Calculated net spin moment per atom and density of states near the Fermi level of films that contain nitrogen

This exercise uses 7 films that contain nitrogen. Their net spin moment per atom and density of states near the Fermi level come from calculations with PBE in the unnamed plane-wave code.

```
crystal            crystal structure                    film  net moment per atom (μB)  DOS within 0.2 eV of the Fermi level (states/eV per atom)
Ta3Mo2N5(11-20)                    –  7 Å, Mo at the surface                     0.000                                                       0.66
Zr2Ti2VN5(010)                  Immm                   4.4 Å                     0.131                                                       0.58
Sc4V3In2N9(10-10)                  –  8 Å, In at the surface                     0.100                                                       0.32
TiWCN(11-20)                    P3m1                   5.8 Å                     0.057                                                       0.66
ZrHfCrN3(110)                   I4mm                   9.0 Å                     0.485                                                       0.24
Ta3V2N5(11-20)                     –   7 Å, V at the surface                     0.340                                                       0.32
Ta5V2N7(11-20)                     –  10 Å, V at the surface                     0.224                                                       0.27
```

Of all the crystals, ZrHfCrN3(110) has the largest net spin moment per atom. It is 0.485 μB. At the other end stands Ta3Mo2N5(11-20), with 0.000 μB. The density of states near the Fermi level and the net spin moment per atom mostly move in opposite ways. A crystal with a higher density of states near the Fermi level usually has a smaller net spin moment per atom. Compare Zr2Ti2VN5(010) and Sc4V3In2N9(10-10). The density of states near the Fermi level is higher for Zr2Ti2VN5(010), 0.58 states/eV per atom against 0.32 states/eV per atom. Still, the net spin moment per atom of Zr2Ti2VN5(010) is larger, 0.131 μB against 0.100 μB.